The following table gives the energy above the bulk, effective hole mass and electron affinity of 9 single layers that contain selenium. Every value in it was calculated with rev-vdW-DF2 in VASP.

```
crystal    energy above the bulk (J/m²)  hole mass (mₑ)  electron affinity (eV)
Sn2SeS3                             0.3             0.5                    5.51
Hf2Se3S                             0.3             0.2                    5.24
ZrHf2Se6                            0.3             0.2                    5.22
Hf3Se5S                             0.3             0.2                    5.17
InSe                                0.3             3.8                    4.69
BiSbTe2Se                           0.3             0.4                    4.64
MoSe2                               0.4             0.7                    4.03
W2Se3S                              0.4             0.4                    3.80
SnSe                                0.5             0.1                    3.56
```

At one end of the range in electron affinity stands Sn2SeS3 with 5.51 eV, at the other SnSe with 3.56 eV. If I compare two crystals from the table, the one with the higher energy above the bulk more often than not has the smaller electron affinity. If I average the electron affinity over the 3 crystals that contain hafnium, I get 5.21 eV. For the rest the mean is 4.37 eV.